**Results for crystals of space group P3m1 that contain phosphorus: density and lattice parameter a**

For 14 crystals of space group P3m1 that contain phosphorus, the density and lattice parameter a were calculated with WC using SIESTA, and the results are gathered in the following table. The mean atomic mass requires no calculation, since it is fixed by the chemical formula alone.

```
crystal     mean atomic mass (u)  density (g/cm³)  a (Å)
Al2PN                       24.7             2.70  3.494
Ga2PN                       46.1             4.85  3.535
Al4B4As3P5                  33.2             3.28  3.568
Al2GaP3                     36.1             2.90  3.882
Ga3AsP2                     57.7             4.49  3.922
AlIn3P3N                    59.8             4.55  3.938
Ga3As2P                     65.0             4.84  3.979
Al2GaSbP2                   51.2             3.63  4.043
Ga2SbP                      73.0             4.92  4.098
Al2SbP                      51.7             3.45  4.113
GaIn2AsP2                   72.7             4.83  4.128
GaIn2SbP2                   80.5             4.97  4.215
In2SbP                      95.6             5.25  4.392
In3Sb2P                    103.2             5.36  4.485
```

Within this set, In3Sb2P has the largest lattice parameter a, at 4.485 Å, whereas Al2PN has the smallest lattice parameter a, at 3.494 Å. There is a general tendency for the lattice parameter a to increase along with the mean atomic mass: a higher mean atomic mass usually goes together with a larger lattice parameter a. Ga3As2P runs against this tendency: its mean atomic mass of 65.0 u is higher than that of Al2SbP (51.7 u), yet its lattice parameter a, 3.979 Å, is smaller than the 4.113 Å found for Al2SbP. Likewise, Ga3AsP2 has a higher mean atomic mass than Al2GaSbP2, with 57.7 u as opposed to 51.2 u, but its lattice parameter a is smaller: 3.922 Å for Ga3AsP2 and 4.043 Å for Al2GaSbP2.